## Crystals of two elements: bulk moduli

We calculated the bulk moduli of 13 crystals of two elements with PBEsol, using the unnamed code, and collected the results in the table below. We list the mean atomic mass for reference. It is taken from the formula rather than computed.

<table>
<tr><th>crystal</th><th>bulk modulus (GPa)</th><th>mean atomic mass (u)</th></tr>
<tr><td>BeF2 (P3_121)</td><td>18</td><td>16</td></tr>
<tr><td>YGa2 (AlB2 type)</td><td>77</td><td>76</td></tr>
<tr><td>CoO (P6_3mc)</td><td>124</td><td>37</td></tr>
<tr><td>MoGe2 (I4/mmm)</td><td>180</td><td>80</td></tr>
<tr><td>NiSi (Pmmn)</td><td>182</td><td>43</td></tr>
<tr><td>FeNi (R-3m)</td><td>204</td><td>57</td></tr>
<tr><td>SiRh (Pnma)</td><td>208</td><td>65</td></tr>
<tr><td>Fe3Co (P4/mmm)</td><td>211</td><td>57</td></tr>
<tr><td>FeCo3 (Pm-3m)</td><td>219</td><td>58</td></tr>
<tr><td>ZrRh3 (Pm-3m)</td><td>238</td><td>100</td></tr>
<tr><td>ZrIr3 (Pm-3m)</td><td>298</td><td>167</td></tr>
<tr><td>WCo3 (Pm-3m)</td><td>305</td><td>90</td></tr>
<tr><td>WCo3 (P6_3/mmc)</td><td>307</td><td>90</td></tr>
</table>

Broadly speaking, the crystals whose bulk modulus is higher are also the ones whose mean atomic mass is higher. One exception is Fe3Co compared with MoGe2: Fe3Co has the higher bulk modulus of the two (211 GPa against 180 GPa), yet its mean atomic mass is lower (57 u against 80 u).